## Table of density and volume per atom for crystals that contain lead

All 9 crystals that contain lead in the table were run through the unnamed code with PBE to obtain their density and volume per atom.

\begin{tabular}{lrrr}
\hline
crystal & structure & density (g/cm³) & volume per atom (Å³) \\
\hline
GaPbI3 & cubic perovskite & 4.310 & 50.67 \\
PbSe & wurtzite & 6.461 & 36.78 \\
Pb2Se & rutile & 7.521 & 36.31 \\
Ca2PbSe3 & P6/mmm & 4.737 & 30.63 \\
ScPb2 & P6/mmm & 9.002 & 28.24 \\
Sn2PbS3 & P1 & 5.520 & 27.11 \\
SiPb & rock salt & 7.760 & 25.17 \\
PbAs3 & I4/mmm & 7.795 & 23.01 \\
PbB2 & P6/mmm & 9.003 & 14.07 \\
\hline
\end{tabular}

Of all entries, GaPbI3 comes out with the largest volume per atom (50.67 Å³) and PbB2 with the smallest volume per atom (14.07 Å³). Set side by side, density and volume per atom mostly run against each other, a higher density going with a smaller volume per atom. Not every pair follows the tendency. The density of PbSe is higher than that of Ca2PbSe3 (6.461 g/cm³ versus 4.737 g/cm³), while its volume per atom of 36.78 Å³ is larger than the 30.63 Å³ of Ca2PbSe3. Although PbSe has more volume per atom than Ca2PbSe3, it is the denser of the two. Its mean atomic mass of 143.09 u against 87.38 u for Ca2PbSe3 accounts for this, since density is that mass divided by the volume per atom.